Here are 6 crystals of space group Pmm2 that contain iodine, with their lattice parameter a and lattice parameter b as calculated with PBE using Quantum ESPRESSO.

\begin{tabular}{lrr}
\hline
crystal & a (Å) & b (Å) \\
\hline
BaPbAsI & 4.508 & 5.4510 \\
BaPbPI & 4.400 & 5.2347 \\
SrPbPI & 4.336 & 4.9733 \\
CaMgAsI & 4.539 & 4.7871 \\
CaPbPI & 4.262 & 4.7349 \\
MgCuPI & 3.761 & 4.3465 \\
\hline
\end{tabular}

CaMgAsI tops the list for lattice parameter a with 4.539 Å, while MgCuPI comes last with 3.761 Å. As a rule, lattice parameter a and lattice parameter b rise together in this table. CaMgAsI and BaPbPI go against this tendency. CaMgAsI has the larger lattice parameter a (4.539 Å against 4.400 Å), yet its lattice parameter b is smaller than that of BaPbPI: 4.7871 Å compared with 5.2347 Å. Along CaPbPI 4.262 Å, SrPbPI 4.336 Å, BaPbPI 4.400 Å, with a single element moving down its group, the lattice parameter a goes up without a break.